The table below lists the lattice parameter c, band gap, effective electron mass and volume per atom of 6 crystals of space group P31c that contain nitrogen, all calculated with r2SCAN in VASP 6.6.1.

| crystal | c (Å) | band gap (eV) | electron mass (mₑ) | volume per atom (Å³) |
|---|---|---|---|---|
| Si3N4 | 5.619 | 5.3 | 0.689 | 10.441 |
| Si3Ge3N8 | 5.785 | 4.1 | 0.370 | 11.329 |
| Ge3N4 | 5.946 | 2.7 | 0.257 | 12.436 |
| Hf3Si3N8 | 6.073 | 2.8 | 1.710 | 13.262 |
| Zr3Si3N8 | 6.103 | 2.4 | 1.667 | 13.518 |
| Sn3N4 | 6.589 | 0.7 | 0.125 | 16.933 |

At the upper end of the range of lattice parameter c lies Sn3N4 with 6.589 Å, and at the lower end Si3N4 with 5.619 Å. The ranking by volume per atom is identical to the ranking by lattice parameter c for every crystal in the table. Going down the group of the exchanged element, the lattice parameter c grows with every step (Si3N4 5.619 Å, Ge3N4 5.946 Å, Sn3N4 6.589 Å).